Here are volume per atom and band gap for 10 crystals that contain oxygen. The calculations used PBEsol and were carried out in VASP 6.6.1. The mean atomic mass is not a result of the calculations. It follows from the formula.

```
crystal           structure  volume per atom (Å³)  band gap (eV)  mean atomic mass (u)
SrHgO2                 Pnma                 15.60           0.47                    80
LaLuO3     cubic perovskite                 14.81           1.41                    72
VMnPb3O8                R3m                 14.10           0.80                    66
LiZr2BiO6              C2/m                 14.09           2.55                    49
Nb3SbO10                 Cm                 14.07           2.42                    40
Ba2YbRuO6             Fm-3m                 14.01           0.00                    64
Cr2SeO                 R-3m                 13.45           0.00                    50
CrOsW2O12              Imm2                 13.17           0.00                    50
TiNbRu2O8              P2/m                 10.74           0.00                    39
ZrCu2SiO6                R3                  9.92           0.00                    34
```

The band gaps mostly follow the volumes per atom. A crystal with a larger volume per atom usually has a larger band gap. SrHgO2 and LiZr2BiO6 run against this tendency. The volume per atom of SrHgO2 is larger, at 15.60 Å³ against 14.09 Å³. Yet its band gap is smaller, at 0.47 eV against 2.55 eV.

Whether all of these crystals can be made is not shown by these calculations. Some have never been made.